Results for crystals of space group R-3m: mean nearest-neighbour distance and density

This table holds calculated mean nearest-neighbour distance and density for 8 crystals of space group R-3m. The method was SevenNet-l3i5, run in SevenNet. Mean atomic mass depends only on the formula. It is not a result of the calculations.

| crystal | mean nearest-neighbour distance (Å) | density (g/cm³) | mean atomic mass (u) |
|---|---|---|---|
| ZrGeO4 | 2.1136 | 6.025 | 38.0 |
| MgO | 2.1267 | 3.448 | 20.2 |
| CoNi4Si10 | 2.3218 | 4.811 | 38.3 |
| NaBiO2 | 2.4638 | 7.090 | 66.0 |
| Ni | 2.4827 | 9.003 | 58.7 |
| MgGeAs2 | 2.6995 | 5.033 | 61.7 |
| PtRh | 2.7630 | 16.499 | 149.0 |
| Mg3InAg4 | 2.8696 | 6.750 | 77.4 |

Crystals with a higher mean atomic mass mostly have a higher density as well. Check Mg3InAg4 and Ni for yourself. Mg3InAg4 has the higher mean atomic mass (77.4 u, against 58.7 u for Ni), yet its density (6.750 g/cm³) is lower than that of Ni (9.003 g/cm³). Compared with Ni, Mg3InAg4 has heavier atoms. It is nevertheless the less dense crystal. Its atoms are spread out more, at 19.0 Å³ per atom against 10.8 Å³. Density depends on mean atomic mass and volume per atom, and here the volume dominates.